**Crystals that contain vanadium: formation energy and net spin moment per atom**

This table lists the formation energy and net spin moment per atom of 11 crystals that contain vanadium, calculated with PBE in SIESTA 5.4.2. Mean atomic masses are derived from the formulas and do not depend on the calculations.

| crystal | structure | formation energy (eV/atom) | mean atomic mass (u) | net moment per atom (μB) |
|---|---|---|---|---|
| RbVO2 | P4/mmm | -0.68 | 42 | 0.500 |
| TaV4FeO12 | Cmmm | -2.36 | 35 | 0.389 |
| VO2 | rutile | -2.45 | 28 | 0.332 |
| VWO4 | Pmn2_1 | -2.28 | 50 | 0.296 |
| TiV3O8 | Pmm2 | -2.60 | 27 | 0.250 |
| HfVS4 | P-4m2 | -1.02 | 60 | 0.173 |
| K2La2V3O10 | I4/mmm | -2.78 | 39 | 0.155 |
| Ti2NbVO8 | Pmmm | -2.92 | 31 | 0.142 |
| Ti3VO8 | P2/m | -3.00 | 27 | 0.083 |
| Ti3VO8 | C2/m | -2.93 | 27 | 0.083 |
| Hf11VO24 | Pmm2 | -3.41 | 67 | 0.028 |

The net spin moment per atom ranges from 0.028 μB for Hf11VO24 to 0.500 μB for RbVO2. In general, a higher formation energy is accompanied by a larger net spin moment per atom, with some exceptions. HfVS4 and VO2 run against the tendency: with a formation energy of -1.02 eV/atom against -2.45 eV/atom, HfVS4 has the higher formation energy, whereas its net spin moment per atom, 0.173 μB against 0.332 μB, is smaller. For the 4 crystals that contain titanium, the net spin moment per atom averages 0.140 μB. The other crystals average 0.268 μB.